I ran HLE17 calculations in VASP 6.6.1 for 6 crystals that contain manganese and collected their degree of spin polarisation near the Fermi level, maximum atomic spin moment and density of states near the Fermi level in the table below. All structures used here had already been relaxed with PBEsol. Mean atomic masses are taken from the formulas, not from the calculations.

| crystal | degree of spin polarisation (%) | mean atomic mass (u) | max. spin moment of an atom (μB) | DOS within 0.2 eV of the Fermi level (states/eV per atom) |
|---|---|---|---|---|
| Mn4Co2SiGe (P-4m2) | 59.8 | 54.8 | 3.53 | 0.8 |
| Mn4Co2SiPb (P-4m2) | 50.0 | 71.6 | 3.75 | 0.7 |
| Mn4Al5Co (P4/mmm) | 44.5 | 41.4 | 3.29 | 0.6 |
| Mn4Al5Ni (P4/mmm) | 38.3 | 41.3 | 3.28 | 0.6 |
| Mn3Ga4 (Immm) | 34.7 | 63.4 | 3.77 | 0.5 |
| Mn3B4 (Immm) | 5.2 | 29.7 | 2.77 | 0.3 |

No crystal in the table exceeds Mn3Ga4 in maximum atomic spin moment (3.77 μB), and none falls below Mn3B4 (2.77 μB). Crystals with a larger maximum atomic spin moment tend to have a higher mean atomic mass as well, though not in every case. Not every crystal fits. Compared with Mn4Co2SiPb, Mn3Ga4 has a larger maximum atomic spin moment (3.77 μB versus 3.75 μB) but a lower mean atomic mass (63.4 u versus 71.6 u).